The table lists the ionisation energy and electron affinity of 10 sheets that contain germanium, which we calculate with LDA in VASP. All structures have already been relaxed with PBE+D3(BJ), and we use them as they are.

```
crystal           form  ionisation energy (eV)  electron affinity (eV)
MgGeBr6   single layer                    7.27                    5.82
Hg2GeO4       2 layers                    7.13                    4.80
ZnGeBr6       2 layers                    7.09                    5.81
CdGeI4        3 layers                    6.04                    4.32
GeSn2Se6      3 layers                    6.00                    5.75
GeSnSe4   single layer                    5.94                    5.80
SiGeP2    single layer                    5.84                    4.23
GeAsSe        2 layers                    5.79                    4.24
Ge2AsP    single layer                    5.59                    4.12
Y2GeI2    single layer                    4.73                    4.65
```

- The electron affinity tends to rise with the ionisation energy: where the ionisation energy is higher, the electron affinity is mostly larger too.
- SiGeP2 and Y2GeI2 go against this tendency. The ionisation energy of SiGeP2 is higher (5.84 eV against 4.73 eV), yet its electron affinity is smaller (4.23 eV against 4.65 eV).
- We find nearly the same ionisation energy for CdGeI4 and GeSn2Se6, 6.04 eV and 6.00 eV, while their values of electron affinity, 4.32 eV and 5.75 eV, differ clearly.
- The ionisation energy ranges from 4.73 eV for Y2GeI2 to 7.27 eV for MgGeBr6.